### Band gap, mean nearest-neighbour distance and density across crystals that contain tellurium

The table lists the band gap, mean nearest-neighbour distance and density of 9 crystals that contain tellurium, which we calculate with HSE06 in the unnamed plane-wave code. The mean atomic mass follows from the formula alone and is not a result of the calculations.

| crystal | band gap (eV) | mean nearest-neighbour distance (Å) | mean atomic mass (u) | density (g/cm³) |
|---|---|---|---|---|
| In4Cu4TeSe3S4 (P1) | 0.55 | 2.4092 | 75.4 | 5.255 |
| CdCu2SiTe4 (Aem2) | 0.00 | 2.5667 | 97.2 | 5.640 |
| ZnCu2GeTe4 (I-42m) | 0.49 | 2.5954 | 96.9 | 5.852 |
| InCuTe2 (I-42d) | 1.03 | 2.6619 | 108.4 | 5.885 |
| GaAgTe2 (I-42d) | 1.19 | 2.6814 | 108.2 | 5.817 |
| TeSe3 (R-3c) | 0.00 | 2.8068 | 91.1 | 6.253 |
| HfTiTe2 (P-62m) | 0.00 | 2.8252 | 120.4 | 9.037 |
| MgCdTe2 (P-3m1) | 0.61 | 2.9960 | 98.0 | 5.968 |
| YTe (WC type) | 0.00 | 3.1053 | 108.3 | 6.142 |

The data show a broad trend in which the density is higher where the mean nearest-neighbour distance is larger. MgCdTe2 departs from this trend: its mean nearest-neighbour distance is larger than that of TeSe3 (2.9960 Å against 2.8068 Å), yet its density is lower (5.968 g/cm³ against 6.253 g/cm³). The comparison of YTe with HfTiTe2 yields another exception. Here YTe shows the larger mean nearest-neighbour distance, 3.1053 Å against 2.8252 Å, and nonetheless its density is lower, 6.142 g/cm³ against 9.037 g/cm³.

These calculations do not establish that every crystal listed can be synthesised. Some are known only as theoretical structures.